**Table of refractive index at 589 nm with excitons, exciton binding energy and energy of the first bright exciton for crystals of three elements**

Here you find calculated refractive index at 589 nm with excitons, exciton binding energy and energy of the first bright exciton for 11 crystals of three elements. The method is G0W0+BSE, and the program is VASP. We did not relax the structures with the same method. The relaxation was done before, with HSE06. The mean atomic mass does not come from the calculations. You can get it from the formula alone.

\begin{tabular}{lrrrrr}
\hline
crystal & structure & mean atomic mass (u) & refractive index at 589 nm, with excitons & binding energy of the lowest direct exciton (eV) & first bright exciton (eV) \\
\hline
SiPbO4 & F-43m & 49.9 & 1.575 & 1.30 & 3.587 \\
Ti3SiO8 & P3m1 & 25.0 & 1.691 & 1.25 & 5.500 \\
NbAlO4 & C2/m & 30.6 & 1.984 & 1.11 & 5.511 \\
ScBN2 & R3m & 20.9 & 2.768 & 0.43 & 3.631 \\
ScAgO2 & R-3m & 46.2 & 2.481 & 0.35 & 3.809 \\
NbInO4 & P2/c & 45.3 & 2.184 & 0.77 & 4.837 \\
LiNbO3 & R3c & 29.6 & 2.272 & 0.72 & 5.189 \\
Li2SiF6 & P321 & 17.3 & 1.367 & 2.30 & 11.696 \\
SnSiO4 & F-43m & 35.1 & 1.440 & 1.82 & 5.960 \\
SiC2N4 & Pn-3m & 15.4 & 1.646 & 2.06 & 5.204 \\
TiSiO4 & P6\_3mc & 23.3 & 1.603 & 2.11 & 5.859 \\
\hline
\end{tabular}

Crystals with a larger exciton binding energy tend to have a lower refractive index at 589 nm with excitons. The trend is not strict. For SiC2N4 the exciton binding energy is 2.06 eV, for SiPbO4 it is 1.30 eV. So SiC2N4 has the larger exciton binding energy. But the refractive index at 589 nm with excitons of SiC2N4 (1.646) is higher than that of SiPbO4 (1.575).

Compare TiSiO4 with SnSiO4 as well. The exciton binding energy is 2.11 eV for TiSiO4 and 1.82 eV for SnSiO4. So TiSiO4 has the larger exciton binding energy. But the refractive index at 589 nm with excitons of TiSiO4 (1.603) is higher than that of SnSiO4 (1.440). This is a further exception. 6 crystals in the table contain silicon. Their mean exciton binding energy is 1.81 eV. For the others, the mean is 0.68 eV.